The table lists densities of states near the Fermi level for 12 crystals of space group P4/mmm, calculated with PBEsol+SOC in FLEUR MaX-R8.1. Structures used here come from an earlier relaxation with r2SCAN. Mean atomic masses are derived from the formulas, not from the calculations.

| crystal | DOS within 0.2 eV of the Fermi level (states/eV per atom) | mean atomic mass (u) |
|---|---|---|
| TiAl3 | 0.770 | 32.2 |
| Al3Cu | 0.294 | 36.1 |
| TiTaAl6 | 0.281 | 48.8 |
| MgZr2Ti | 0.947 | 63.7 |
| TiGa3 | 0.662 | 64.3 |
| TiAg3 | 0.831 | 92.9 |
| GaAu5P | 0.350 | 155.1 |
| Pt3Ru | 1.247 | 171.6 |
| Pt3Rh | 1.766 | 172.0 |
| Ta6PtRh | 0.833 | 173.0 |
| PtRhW6 | 0.891 | 175.1 |
| Pt3Ir | 1.547 | 194.4 |

Pt3Rh has the highest density of states near the Fermi level, at 1.766 states/eV per atom. TiTaAl6 has the lowest, at 0.281 states/eV per atom. Where the density of states near the Fermi level is higher, the mean atomic mass is usually higher too. The tendency does not hold for MgZr2Ti compared with GaAu5P. With density of states near the Fermi level values of 0.947 states/eV per atom and 0.350 states/eV per atom, their mean atomic masses are 63.7 u and 155.1 u, so the mean atomic mass of MgZr2Ti is lower. A second exception is TiAl3 against TiTaAl6: the density of states near the Fermi level of TiAl3 is higher (0.770 states/eV per atom against 0.281 states/eV per atom), yet its mean atomic mass is lower (32.2 u against 48.8 u). TiAg3 and Ta6PtRh have nearly the same density of states near the Fermi level (0.831 states/eV per atom and 0.833 states/eV per atom) but clearly different mean atomic masses (92.9 u and 173.0 u). The mean density of states near the Fermi level is 1.257 states/eV per atom among the 5 crystals that contain platinum and 0.591 states/eV per atom among the rest.